## Survey of crystals of space group P4/mmm: Fermi velocity, volume per atom and density

For 9 crystals of space group P4/mmm, the Fermi velocity, volume per atom and density were calculated with r2SCAN, using GPAW 26.7.0. The table collects the results. The mean atomic mass in the table follows from the formula alone and needs no calculation.

```
crystal  mean Fermi velocity (×10⁵ m/s)  volume per atom (Å³)  density (g/cm³)  mean atomic mass (u)
Sc2ZnSi                            3.11                18.126             4.20                 45.84
Ti2CoCu                            2.44                13.551             6.68                 54.55
FeNi                               5.28                11.243             8.46                 57.27
TiTaC2                             7.21                10.671             9.84                 63.21
ZrTiGe2                            3.73                18.995             6.21                 71.09
Al2Pt                              8.55                17.563             7.85                 83.01
TaAlRu2                            4.78                14.626            11.64                102.52
HfAl                               5.64                18.655             9.14                102.74
ReW3                               5.75                15.649            19.57                184.43
```

There is a tendency for the density to be higher in crystals whose mean atomic mass is higher. Compare ZrTiGe2 with FeNi: a higher mean atomic mass for ZrTiGe2 (71.09 u against 57.27 u) comes with a lower density (6.21 g/cm³ against 8.46 g/cm³). For ZrTiGe2 the mean atomic mass is larger than for FeNi, but the volume per atom is larger still, 18.995 Å³ against 11.243 Å³. Density being mean atomic mass over volume per atom, ZrTiGe2 ends up the less dense crystal. Of all entries, ReW3 shows the highest density and Sc2ZnSi the lowest density.